Using GPAW 26.7.0 with WC, we calculated the density of states near the Fermi level, Fermi velocity, density and formation energy of 9 crystals that contain ruthenium. The table summarises these values.

```json
[
  {"crystal": "TaCo2Ru (P4/mmm)", "DOS within 0.2 eV of the Fermi level (states/eV per atom)": 1.0, "mean Fermi velocity (×10⁵ m/s)": 3.178, "density (g/cm³)": 13.117, "formation energy (eV/atom)": -0.24},
  {"crystal": "CoRu (CsCl type)", "DOS within 0.2 eV of the Fermi level (states/eV per atom)": 1.7, "mean Fermi velocity (×10⁵ m/s)": 3.204, "density (g/cm³)": 10.936, "formation energy (eV/atom)": 0.35},
  {"crystal": "NbCo2Ru (P4/mmm)", "DOS within 0.2 eV of the Fermi level (states/eV per atom)": 1.0, "mean Fermi velocity (×10⁵ m/s)": 3.294, "density (g/cm³)": 10.286, "formation energy (eV/atom)": -0.19},
  {"crystal": "AlCu2Ru (Heusler)", "DOS within 0.2 eV of the Fermi level (states/eV per atom)": 0.6, "mean Fermi velocity (×10⁵ m/s)": 3.566, "density (g/cm³)": 8.361, "formation energy (eV/atom)": -0.02},
  {"crystal": "HfTlIrRu (F-43m)", "DOS within 0.2 eV of the Fermi level (states/eV per atom)": 0.2, "mean Fermi velocity (×10⁵ m/s)": 3.971, "density (g/cm³)": 16.641, "formation energy (eV/atom)": -0.30},
  {"crystal": "FeRu (CsCl type)", "DOS within 0.2 eV of the Fermi level (states/eV per atom)": 1.3, "mean Fermi velocity (×10⁵ m/s)": 4.065, "density (g/cm³)": 10.398, "formation energy (eV/atom)": 0.20},
  {"crystal": "NiRu (CsCl type)", "DOS within 0.2 eV of the Fermi level (states/eV per atom)": 1.1, "mean Fermi velocity (×10⁵ m/s)": 4.186, "density (g/cm³)": 11.025, "formation energy (eV/atom)": 0.28},
  {"crystal": "TiRu2Mo (P4/mmm)", "DOS within 0.2 eV of the Fermi level (states/eV per atom)": 0.8, "mean Fermi velocity (×10⁵ m/s)": 4.343, "density (g/cm³)": 10.017, "formation energy (eV/atom)": -0.26},
  {"crystal": "RuPbAsP (P3m1)", "DOS within 0.2 eV of the Fermi level (states/eV per atom)": 0.6, "mean Fermi velocity (×10⁵ m/s)": 5.167, "density (g/cm³)": 7.473, "formation energy (eV/atom)": 0.10}
]
```

For the formation energy, the two extremes are CoRu, at 0.35 eV/atom, and HfTlIrRu, at -0.30 eV/atom. There is a general tendency for the formation energy to be higher in crystals whose density of states near the Fermi level is higher. Compare TaCo2Ru with RuPbAsP. Although the density of states near the Fermi level of TaCo2Ru (1.0 states/eV per atom) is higher than that of RuPbAsP (0.6 states/eV per atom), the formation energy of TaCo2Ru (-0.24 eV/atom) is lower than that of RuPbAsP (0.10 eV/atom).